### Densities of states near the Fermi level of crystals that contain platinum: calculated values

Calculations with PBE in Quantum ESPRESSO provided the densities of states near the Fermi level of the 12 crystals that contain platinum collected in the following table. Prior to these calculations, the structures were relaxed with PBEsol. Unlike the other quantities, the mean atomic mass is determined by the formula alone and was not calculated.

```
crystal   structure  DOS within 0.2 eV of the Fermi level (states/eV per atom)  mean atomic mass (u)
CoPtSi4        R-3m                                                       0.19                  61.1
Al3NiPt        P3m1                                                       0.21                  66.9
CoPt2Si6      P-3m1                                                       0.18                  68.6
Al3Pt          C2/m                                                       0.33                  69.0
CoPtSi2        P2_1                                                       0.39                  77.5
Pt2Si3     P6_3/mmc                                                       0.29                  94.9
Zr4ZnPt        C2/m                                                       0.70                 104.2
Al3CoPt4       P3m1                                                       0.62                 115.0
PtRu5         P-6m2                                                       0.91                 116.7
PtRu5         P-3m1                                                       1.03                 116.7
Pt6Si2Ge      P-62m                                                       0.21                 144.4
AgPt3          Cmmm                                                       0.87                 173.3
```

Among the crystals in the table, PtRu5 (P-3m1) has the highest density of states near the Fermi level, at 1.03 states/eV per atom, and CoPt2Si6 has the lowest density of states near the Fermi level, at 0.18 states/eV per atom. The density of states near the Fermi level and the mean atomic mass vary largely in the same direction: a higher density of states near the Fermi level usually coincides with a higher mean atomic mass. A counterexample is provided by Zr4ZnPt and Pt6Si2Ge. With a density of states near the Fermi level of 0.70 states/eV per atom, Zr4ZnPt exceeds the 0.21 states/eV per atom of Pt6Si2Ge in this respect, yet its mean atomic mass is lower: 104.2 u, as opposed to 144.4 u for Pt6Si2Ge. Taken as a group, the 5 crystals that contain silicon reach a mean density of states near the Fermi level of 0.25 states/eV per atom. The mean for the rest of the table is 0.67 states/eV per atom.